Computed distance to the site's neighbours and substitution energy for a set of point defects in crystals that contain molybdenum

Calculations with PET-OMat-S in UPET 0.3.1 yielded the distance to the site's neighbours and substitution energy of 12 point defects in crystals that contain molybdenum, which are listed below.

<table>
<tr><th>crystal</th><th>crystal structure</th><th>defect</th><th>mean distance to neighbours (Å)</th><th>substitution energy (eV)</th></tr>
<tr><td>MoS2</td><td>–</td><td>Sb-doped, sheet, cell of 36 atoms</td><td>2.61</td><td>5.1</td></tr>
<tr><td>Ti2MoSi6</td><td>C222</td><td>Fe-doped, cell of 36 atoms</td><td>2.62</td><td>1.4</td></tr>
<tr><td>W2MoSi4Ge2</td><td>Cm</td><td>Zn-doped, cell of 27 atoms</td><td>2.67</td><td>1.0</td></tr>
<tr><td>TiMo3C2N2</td><td>P-3m1</td><td>S-doped, cell of 32 atoms</td><td>2.31</td><td>0.5</td></tr>
<tr><td>Mo4Te4SeS3</td><td>–</td><td>W-doped, sheet, cell of 48 atoms</td><td>2.60</td><td>0.4</td></tr>
<tr><td>ZrMo2</td><td>cubic Laves</td><td>Sc-doped, cell of 24 atoms</td><td>3.19</td><td>0.4</td></tr>
<tr><td>RuMo</td><td>WC type</td><td>Au-doped, cell of 36 atoms</td><td>2.80</td><td>0.3</td></tr>
<tr><td>Nb4WMo3</td><td>P4/mmm</td><td>Mn-doped, cell of 32 atoms</td><td>2.77</td><td>0.2</td></tr>
<tr><td>TiCo3Rh3Mo</td><td>P4mm</td><td>Ru-doped, cell of 32 atoms</td><td>2.64</td><td>0.1</td></tr>
<tr><td>TaNbMoP3</td><td>R3</td><td>S-doped, cell of 24 atoms</td><td>2.52</td><td>0.0</td></tr>
<tr><td>AlMo3</td><td>Pm-3n</td><td>Ge-doped, cell of 32 atoms</td><td>2.78</td><td>0.0</td></tr>
<tr><td>Mo3B2</td><td>P4/mbm</td><td>Cr-doped, cell of 30 atoms</td><td>2.59</td><td>-0.3</td></tr>
</table>

Within this set, the distance to the site's neighbours does not vary in any consistent way with the substitution energy. For the 3 crystals that contain titanium, the mean distance to the site's neighbours amounts to 2.52 Å. The remaining crystals average 2.73 Å.

All defects are neutral, and their energies refer to the exchange of atoms with the pure elements.